Band gaps of crystals that contain mercury

The following table contains band gaps for 9 crystals that contain mercury. The values were calculated with VASP 6.6.1 at the HSEsol level. Prior to these calculations, all structures were relaxed using LDA. The mean atomic mass given in the table is derived from the formula, not from the calculations.

| crystal | band gap (eV) | mean atomic mass (u) |
|---|---|---|
| Hg2TeSe (P3m1) | 0.000 | 151.94 |
| CsHg4As3 (P4/mmm) | 0.000 | 145.00 |
| HgZnTe2 (R3m) | 0.808 | 130.29 |
| HfHg2Se4 (I-4) | 1.821 | 127.94 |
| Hg2SnSe4 (I-4) | 0.847 | 119.40 |
| Zn3Hg2Te4Se (Imm2) | 0.931 | 118.67 |
| ZnHgSe2 (R3m) | 0.762 | 105.98 |
| MgHgSe2 (P-4m2) | 1.514 | 95.71 |
| HgH2 (rutile) | 1.846 | 67.54 |

The mean atomic mass is mostly lower where the band gap is larger. Against this trend, the mean atomic mass of HfHg2Se4 (127.94 u) is higher than that of ZnHgSe2 (105.98 u), even though the band gap of HfHg2Se4 (1.821 eV) is larger than that of ZnHgSe2 (0.762 eV). The band gap of HfHg2Se4 (1.821 eV) is nearly the same as that of HgH2 (1.846 eV), but the mean atomic mass differs clearly: 127.94 u against 67.54 u.